**Gap between filled and empty levels and defect formation energy of point defects in crystals that contain selenium**

For 15 point defects in crystals that contain selenium, gap between filled and empty levels and defect formation energy were computed. The method was rev-vdW-DF2, and the program was CP2K 2026.2. The table shows the results.

| crystal | crystal structure | defect | gap between filled and empty levels (eV) | defect formation energy (eV) |
|---|---|---|---|---|
| W3MoTe4Se4 | Pm | Te vacancy (site 1 of 4), cell of 23 atoms | 0.00 | 2.64 |
| In2SeS | R3m | S-on-Se antisite, cell of 28 atoms | 0.36 | −0.28 |
| Ge2PbTe2Se | P3m1 | Ge-on-Pb antisite, cell of 24 atoms | 0.63 | 0.51 |
| PdPtSe2S2 | P-1 | Pd-on-Pt antisite (site 2 of 2), cell of 24 atoms | 0.20 | −0.06 |
| PdSeS | P2_1/c | Pd vacancy (site 2 of 2), cell of 23 atoms | 0.00 | 1.15 |
| PtSnSe2S2 | P3m1 | Pt-on-Sn antisite, cell of 24 atoms | 0.65 | −0.72 |
| Ge2Sb2Se5 | – | Sb-on-Ge antisite, sheet, cell of 36 atoms | 0.00 | 0.75 |
| Se | P3_121 | H interstitial, +3% biaxial strain in the (0001) plane, cell of 28 atoms | 0.00 | 0.90 |
| PtSn2Se5S | P3m1 | Se-on-Sn antisite (site 1 of 2), cell of 36 atoms | 0.00 | 1.22 |
| W3Se2S4 | P3m1 | Se-on-S antisite (site 4 of 4), cell of 36 atoms | 0.82 | 0.72 |
| Hf5SeS9 | P3m1 | S vacancy (site 8 of 9), cell of 44 atoms | 0.00 | 4.52 |
| WMoTe2Se2 | P3m1 | W-on-Te antisite (next to 3 Mo), cell of 24 atoms | 0.00 | 4.70 |
| Mo2Te3Se | P3m1 | Se vacancy, cell of 23 atoms | 0.00 | 3.39 |
| Bi2SeO2 | I4/mmm | Bi vacancy, cell of 24 atoms | 0.00 | 4.53 |
| GeSb2Se4 | R3m | Se-on-Sb antisite (site 1 of 2), cell of 28 atoms | 0.00 | 1.36 |

Where the gap between filled and empty levels is larger, the defect formation energy is mostly lower. Compare the Se-on-S antisite in W3Se2S4 and the S-on-Se antisite in In2SeS. For the Se-on-S antisite in W3Se2S4, the gap between filled and empty levels is 0.82 eV, for the S-on-Se antisite in In2SeS it is 0.36 eV. So the gap between filled and empty levels of the Se-on-S antisite in W3Se2S4 is larger. But the defect formation energy of the Se-on-S antisite in W3Se2S4, 0.72 eV, is higher than that of the S-on-Se antisite in In2SeS, −0.28 eV. The defect formation energy is highest for the W-on-Te antisite in WMoTe2Se2 (4.70 eV) and lowest for the Pt-on-Sn antisite in PtSnSe2S2 (−0.72 eV). We consider neutral defects only. The reference for exchanged atoms is the pure elements.